**Results for point defects in crystals that contain tungsten: maximum gap near the Fermi level, change in volume per atom and distance to the site's neighbours**

This table covers 10 point defects in crystals that contain tungsten. The maximum gap near the Fermi level, change in volume per atom and distance to the site's neighbours shown for each were computed with PBE+D3(BJ), and the runs were done in VASP 6.6.1.

```
crystal,crystal structure,defect,max. gap near the Fermi level (eV),change in volume (%),mean distance to neighbours (Å)
W3MoSe8,Pmm2,12.5% Br,0.33,1.097,2.6512
WSe2,P6_3/mmc,"Sc-doped, −4.5% biaxial strain in the (0001) plane, cell of 24 atoms",0.53,0.698,2.5821
WMoSe2S2,Pm,"Sb-doped, cell of 24 atoms",0.64,0.672,2.7428
W2Mo2Se3S5,P3m1,"Nb-doped, cell of 36 atoms",0.50,0.191,2.4505
WSeS,P-3m1,"As-doped, +1.5% biaxial strain in the (0001) plane, cell of 24 atoms",0.42,-0.602,2.5357
WMoSe4,P-6m2,25% Cl,0.26,-0.723,2.5763
W4SeS7,Cm,7.14% P,0.57,-0.826,2.4207
WMo3Se5S3,P3m1,20% As,0.44,-1.520,2.5750
WMoS4,R3m,"P-doped, +1% biaxial strain in the (0001) plane, cell of 24 atoms",0.22,-2.033,2.4230
WS2,R3m,25% V,0.71,-2.405,2.3536
```

On the whole, a larger distance to the site's neighbours goes with a larger change in volume per atom, but not in every case. Compare WMoSe4 with 25% Cl and Nb-doped W2Mo2Se3S5. The distance to the site's neighbours is larger for WMoSe4 with 25% Cl (2.5763 Å against 2.4505 Å), but the change in volume per atom of WMoSe4 with 25% Cl is smaller (−0.723 % against 0.191 %), contrary to the trend.